Calculated elastic constant C13, longitudinal speed of sound and volume per atom for crystals of space group P-6m2

For 16 crystals of space group P-6m2, the elastic constant C13, longitudinal speed of sound and volume per atom given here were computed at the PET-OMAD-S level using UPET.

```
crystal    C13 (GPa)  longitudinal speed of sound (km/s)  volume per atom (Å³)
Cs2GeCS            3                                3.33                  25.5
MgCdAsCl          23                                4.14                  25.0
Na2ZrWS4          37                                4.74                  18.1
Zr4AlGe           47                                5.22                  19.4
LaSb2As3          49                                3.86                  25.8
ZrTiGe2           90                                5.56                  18.4
Pd2TeSe           98                                3.93                  19.5
TiAlWC           104                                6.09                  13.2
Zr3HfN4          115                                6.85                  11.6
Cu6RhIr          121                                4.66                  12.0
Nb4SeS3          138                                6.02                  15.7
Ta3VN4           153                                6.67                  10.1
HfNbV2N4         176                                7.35                   9.6
Mo2AsN           177                                6.72                  12.6
Ta6AlGeC4        179                                5.26                  13.0
Hf2NbMoN4        188                                6.21                  10.7
```

The volumes per atom and longitudinal speeds of sound broadly run against each other: where the volume per atom is larger, the longitudinal speed of sound is mostly lower. The trend does not hold for ZrTiGe2 and Cu6RhIr. Although the volume per atom of ZrTiGe2 is larger (18.4 Å³ compared with 12.0 Å³), its longitudinal speed of sound of 5.56 km/s is higher than the 4.66 km/s of Cu6RhIr.